## Crystals that contain sulfur compared by densities

For 11 crystals that contain sulfur, the densities listed here come from calculations with PBE, carried out in VASP. Unlike the other columns, the mean atomic mass needs no calculation of this kind, since it comes straight from the formula.

```
crystal     structure  density (g/cm³)  mean atomic mass (u)
LuCuS2           P3m1            6.301                 75.66
ZnS          P4_2/mnm            3.802                 48.72
MgCd2SeS2       P-4m2            4.333                 65.37
SeS4            P-43m            2.502                 41.44
LaAgS2         P4/nmm            5.437                 77.72
ZrS         CsCl type            6.107                 61.64
ZnS3            Im-3m            4.038                 40.39
Ag3WS4          Pm-3m            7.472                 79.46
EuS3       Cu3Au type            5.294                 62.04
Zn5Se2S3           P1            4.473                 58.10
SbS4            P-43m            3.679                 50.00
```

Of all the crystals listed, Ag3WS4 has the highest density, namely 7.472 g/cm³, and SeS4 the lowest, namely 2.502 g/cm³. There is a general trend linking the two properties. Crystals whose mean atomic mass is higher mostly have a density that is higher too. The trend does not always hold. MgCd2SeS2 has a higher mean atomic mass than ZrS (65.37 u against 61.64 u), yet its density is lower: 4.333 g/cm³ compared with 6.107 g/cm³. Although its atoms are heavier, MgCd2SeS2 is less dense than ZrS. The reason is simply that they take up more room, with a volume per atom of 25.1 Å³ compared with 16.8 Å³. Likewise, the mean atomic mass of SbS4 is higher than that of ZnS3, 50.00 u against 40.39 u, and still its density is lower, with 3.679 g/cm³ for SbS4 compared with 4.038 g/cm³ for ZnS3. Why is SbS4 less dense than ZnS3 when its atoms are heavier? Because they are packed less tightly, at 22.6 Å³ per atom against 16.6 Å³, and the extra space outweighs the extra mass. Among the 3 entries that contain selenium, the mean density is 3.769 g/cm³, while for the others it is 5.266 g/cm³.